The table lists minimum direct gap and effective electron mass for 18 crystals that contain hafnium, calculated with r2SCAN in GPAW. Before the property calculations, each structure was relaxed with PBEsol.

```
crystal,structure,minimum direct gap (eV),electron mass (mₑ)
CsKHfF6,P3m1,8.2,0.66
CsHfTlF6,P3m1,6.5,1.02
Sr2HfSnO6,P4/m,4.8,0.47
SrHfO3,cubic perovskite,4.7,0.48
BaZrHfPbO6,Pmm2,4.3,0.59
KLaHf2O6,Amm2,4.3,0.66
Sr2ZrHfO6,P4/m,4.2,0.53
Sr2HfTiO6,P4/m,3.2,0.72
NaHf2BiO6,P4/mmm,3.1,0.45
HfTiPb2O6,R3m,3.1,1.23
KCaHfNbO6,F-43m,3.0,0.52
BaSrHfTiO6,F-43m,3.0,0.67
HfTiO4,I-4m2,3.0,0.84
ZrHfPb2O6,P4mm,2.9,0.32
HfSiO4,Cmmm,2.5,0.56
HfGeO4,Cmmm,2.2,0.36
HfNiSi,half-Heusler,1.4,0.66
HfWO5,Pmc2_1,1.0,1.86
```

Of all entries, HfWO5 reaches the largest effective electron mass, 1.86 mₑ, while ZrHfPb2O6 has the smallest effective electron mass, 0.32 mₑ. The table shows no clear relation between minimum direct gap and effective electron mass.